For 7 bromine-doped crystals that contain iodine I give here the gap between filled and empty levels and change in volume per atom. The values come from my own calculations with PBEsol, run in VASP.

| crystal | crystal structure | defect | gap between filled and empty levels (eV) | change in volume (%) |
|---|---|---|---|---|
| Ba2AgIO6 | Fm-3m | Br-doped, cell of 40 atoms | 0.000 | -1.821 |
| CuI | zinc blende | Br-doped, cell of 32 atoms | 1.126 | -1.097 |
| AgI | wurtzite | Br-doped, cell of 36 atoms | 1.204 | -0.762 |
| LiCu3I4 | P-43m | Br-doped, cell of 32 atoms | 1.569 | -1.286 |
| CrH12IN4Cl2 | C2/m | Br-doped, cell of 40 atoms | 2.139 | 0.868 |
| KI | CsCl type | Br-doped, cell of 32 atoms | 3.297 | -1.114 |
| KNaI2 | R-3m | Br-doped, cell of 28 atoms | 3.670 | -1.415 |

The gap between filled and empty levels ranges from 0.000 eV for Br-doped Ba2AgIO6 to 3.670 eV for Br-doped KNaI2. Between gap between filled and empty levels and change in volume per atom there is no evident link in these data.